We calculated the minimum optical phonon frequency, maximum zone-centre phonon frequency without LO shift, volume per atom and formation energy of 15 crystals that contain niobium. The method was PBE+D3(BJ), and the program was the unnamed code.

```
crystal	structure	min. optical phonon at Γ (cm⁻¹)	max. phonon at Γ, no LO shift (cm⁻¹)	volume per atom (Å³)	formation energy (eV/atom)
ScNbTe4	P-6m2	23.1	240.4	27.003	-0.58
NbI2O	C2	54.1	415.8	26.685	-1.51
ScNbCl8	P2	42.8	411.2	26.466	-1.68
NbTe2	CdI2 type	112.4	259.3	25.100	-0.42
Nb2Te3Se	P3m1	22.3	269.9	24.506	-0.52
NbTeSe	P-6m2	21.9	289.3	23.221	-0.63
ScNbSe4	P-6m2	17.0	279.8	22.260	-0.92
NbMoSe4	Pmma	24.7	325.2	20.270	-0.76
NbSeS	P6_3mc	18.9	373.7	20.110	-1.01
Nb2SeS3	P3m1	11.3	387.1	19.409	-1.09
NbPBr	P-6m2	28.1	303.2	19.357	-0.42
ScNbS4	P-6m2	-42.0	372.9	19.323	-1.18
NbWS4	P-6m2	27.9	418.5	18.039	-1.05
NbReS4	P-6m2	31.1	416.4	17.798	-0.81
Ba2NbAlO6	Fm-3m	134.2	751.2	12.679	-3.03
```

The series ScNbS4 -1.18 eV/atom, ScNbSe4 -0.92 eV/atom, ScNbTe4 -0.58 eV/atom differs only in one element, taken from successive rows of one group. Each step down the group raises the formation energy. Maximum zone-centre phonon frequency without LO shift and formation energy tend to move in opposite directions. Where the maximum zone-centre phonon frequency without LO shift is higher, the formation energy is usually lower. Compare NbReS4 with ScNbS4. The maximum zone-centre phonon frequency without LO shift is 416.4 cm⁻¹ for NbReS4 and 372.9 cm⁻¹ for ScNbS4. The formation energy, however, is -0.81 eV/atom for NbReS4 and -1.18 eV/atom for ScNbS4, so that of NbReS4 is higher. Imaginary phonon frequencies appear in the table as negative values. A structure with at least one of them is not stable in this form.